Calculated mean nearest-neighbour distance, surface energy and electron affinity for films that contain strontium

The table covers 17 films that contain strontium. Its columns give the mean nearest-neighbour distance, surface energy and electron affinity, computed with PBEsol in VASP 6.6.1.

```
crystal           crystal structure    film  mean nearest-neighbour distance (Å)  surface energy (J/m²)  electron affinity (eV)
CsSrBr3(100)                   Pnma   8.4 Å                               3.0388                  0.214                   2.336
SrS(001)                  rock salt  14.9 Å                               2.9604                  0.439                   2.265
BaSrHgAs2(11-20)               P3m1   6.9 Å                               2.8666                  0.446                   2.985
SrCuSb(11-20)              P6_3/mmc   8.9 Å                               2.7302                  0.872                   2.899
BaSrI2F2(010)                P2_1/m   4.6 Å                               2.6283                  0.281                   1.872
SrZn2SbAs(11-20)               P3m1   4.3 Å                               2.6228                  0.508                   2.851
SrO(001)                  rock salt  12.8 Å                               2.5070                  0.575                   1.073
BaSrO2(11-20)                 P-6m2   7.3 Å                               2.4228                  0.700                   0.929
SrPbF4(11-20)                  R-3m   8.3 Å                               2.3853                  0.398                   1.381
SrCaF4(11-20)                  R-3m   7.9 Å                               2.3199                  0.558                   0.943
Sr4MgZnN4(100)                 Cmmm   8.1 Å                               2.1534                  0.533                   2.969
SrMg2CO(11-20)                 P3m1   3.7 Å                               2.1262                  0.903                   2.973
SrBi2O6(11-20)                P-31m  11.2 Å                               2.1208                  1.004                   6.149
SrHf2PbO6(100)                I-42m  11.4 Å                               2.1146                  1.277                   2.780
SrLaGaO4(100)                  I4mm   7.7 Å                               2.1088                  1.056                   1.805
Sr2HfSnO6(100)                 I4/m   8.5 Å                               2.1026                  1.307                   3.531
Sr2TiSnO6(100)                 I4/m   5.6 Å                               2.0056                  0.975                   2.443
```

Crystals with a higher surface energy tend to have a smaller mean nearest-neighbour distance. The rule is not strict. SrCuSb(11-20) and SrPbF4(11-20) break the pattern. With 0.872 J/m² against 0.398 J/m², SrCuSb(11-20) has the higher surface energy. Its mean nearest-neighbour distance of 2.7302 Å is larger than the 2.3853 Å of SrPbF4(11-20). The largest mean nearest-neighbour distance belongs to CsSrBr3(100), with 3.0388 Å. The smallest mean nearest-neighbour distance belongs to Sr2TiSnO6(100), with 2.0056 Å.